In the table that follows, each of 11 crystals of space group P-4m2 that contain selenium is listed with its bulk modulus and lattice parameter a, as calculated in VASP 6.6.1 with r2SCAN.

```
crystal      bulk modulus (GPa)  a (Å)
Al3CuAs2Se2               74.42   3.97
CsKCdSe2                  26.19   4.96
Cd2TeSe                   45.80   4.50
CsKMgSe2                  26.01   4.85
Cd2SeS                    56.20   4.25
TlCuSe2                   53.15   4.19
Mg2SeS                    55.43   4.10
MgHgSe2                   49.95   4.32
Hg2SeS                    53.51   4.29
InCuSe2                   61.99   4.13
GaAgSe2                   58.53   3.95
```

The bulk modulus ranges from 26.01 GPa for CsKMgSe2 up to 74.42 GPa for Al3CuAs2Se2. As a rule, though not without exceptions, a higher bulk modulus goes together with a smaller lattice parameter a in this table. A case that runs against it is Al3CuAs2Se2, whose bulk modulus of 74.42 GPa exceeds the 58.53 GPa of GaAgSe2, while its lattice parameter a of 3.97 Å is larger than the value for GaAgSe2, 3.95 Å. Among the crystals, 3 contain copper. Their mean bulk modulus is 63.19 GPa, against 46.45 GPa for the others.